Results for crystals of four elements: formation energy, c-axis Drude plasma energy and mean nearest-neighbour distance

The table below lists formation energy, c-axis Drude plasma energy and mean nearest-neighbour distance for 10 crystals of four elements, all calculated with PBEsol in Quantum ESPRESSO 7.5.

```
crystal           formation energy (eV/atom)  c-axis Drude plasma energy (eV)  mean nearest-neighbour distance (Å)
CuPtIrRu (P4mm)                       -0.037                              5.1                                 2.63
CuPtIrRu (P3m1)                        0.065                              4.7                                 2.62
Al3NiPtRu (P4mm)                      -0.787                              3.5                                 2.54
Hf2TiCN2 (P3m1)                       -1.644                              5.4                                 2.20
Zr2VCN2 (P3m1)                        -1.384                              4.1                                 2.19
Nb2MoCN2 (P-6m2)                      -0.794                              1.3                                 2.18
ZrHfTiN3 (I4mm)                       -1.930                              4.3                                 2.17
AlInSbN (R3m)                         -0.012                              2.2                                 2.15
ZrTiVC2 (R3m)                         -0.619                              3.2                                 2.11
ZrHfAlN3 (I4mm)                       -1.620                              2.0                                 2.11
```

Of all the crystals listed, Hf2TiCN2 has the highest c-axis Drude plasma energy (5.4 eV) and Nb2MoCN2 the lowest (1.3 eV). Sorting by c-axis Drude plasma energy mostly sorts by mean nearest-neighbour distance as well: crystals with a higher c-axis Drude plasma energy generally show a larger mean nearest-neighbour distance. ZrTiVC2 goes against this: its c-axis Drude plasma energy is higher than that of Nb2MoCN2 (3.2 eV against 1.3 eV), yet its mean nearest-neighbour distance is smaller (2.11 Å against 2.18 Å). Another exception is Hf2TiCN2 compared with CuPtIrRu (P3m1). Hf2TiCN2 has the higher c-axis Drude plasma energy (5.4 eV against 4.7 eV), yet its mean nearest-neighbour distance of 2.20 Å is smaller than the 2.62 Å of CuPtIrRu (P3m1). The 3 crystals that contain aluminium have a mean c-axis Drude plasma energy of 2.6 eV, against 4.0 eV for the rest.